### Calculated density, formation energy and volume per atom for crystals that contain indium

Using revTPSS in VASP, we calculated the density, formation energy and volume per atom of 10 crystals that contain indium, which the table below summarizes. No calculation enters the mean atomic mass, which is fixed by the chemical formula.

```
crystal,structure,mean atomic mass (u),density (g/cm³),formation energy (eV/atom),volume per atom (Å³)
InSb,zinc blende,118,5.60,-0.0323,35.06
AlGaInSb3,P3m1,96,5.14,-0.0553,31.05
AlIn2SbAs2,Imm2,88,5.11,-0.1788,28.63
InPt7,Fm-3m,185,19.89,-0.1954,15.45
InPd7,Fm-3m,107,11.82,-0.2434,15.09
AlGaInAs3,P3m1,73,4.88,-0.2847,24.73
AlGaInP3,P3m1,51,3.80,-0.3419,22.18
Sc3In4BN8,P3m1,45,5.19,-0.4397,14.33
YInN2,P-3m1,58,7.02,-0.8118,13.70
Y3AlInN5,R3m,48,6.11,-1.1932,13.01
```

The volume per atom mostly increases together with the formation energy. Compared with AlGaInAs3, InPt7 has a higher formation energy (-0.1954 eV/atom against -0.2847 eV/atom) but a smaller volume per atom (15.45 Å³ against 24.73 Å³), contrary to the trend. InPd7 and AlGaInP3 likewise do not follow the tendency. The formation energy is higher for InPd7 (-0.2434 eV/atom) than for AlGaInP3 (-0.3419 eV/atom), whereas the volume per atom is smaller for InPd7 (15.09 Å³) than for AlGaInP3 (22.18 Å³).